The Fermi velocity, net spin moment per atom and density of states near the Fermi level of 6 crystals of space group P4/mmm that contain ruthenium were obtained from PBE calculations performed with FLEUR and are collected in the table. The geometries used were obtained from a preceding relaxation with PBEsol. The mean atomic mass was determined from the formula of each crystal, not from the calculations.

| crystal | mean Fermi velocity (×10⁵ m/s) | net moment per atom (μB) | DOS within 0.2 eV of the Fermi level (states/eV per atom) | mean atomic mass (u) |
|---|---|---|---|---|
| Fe2NiRu | 2.298 | 1.3 | 1.20 | 67.9 |
| Fe2CoRu | 2.460 | 1.9 | 1.32 | 67.9 |
| MnGa2Ru | 3.854 | 0.6 | 0.55 | 73.9 |
| HfRuN2 | 3.256 | 0.1 | 0.67 | 76.9 |
| Fe2PdRu | 2.044 | 1.7 | 1.54 | 79.8 |
| Co2IrRu | 4.090 | 0.4 | 1.23 | 102.8 |

A larger net spin moment per atom is, in most cases, accompanied by a lower Fermi velocity. Fe2CoRu goes against this: its net spin moment per atom is larger than that of Fe2NiRu (1.9 μB against 1.3 μB), yet its Fermi velocity is higher (2.460 ×10⁵ m/s against 2.298 ×10⁵ m/s).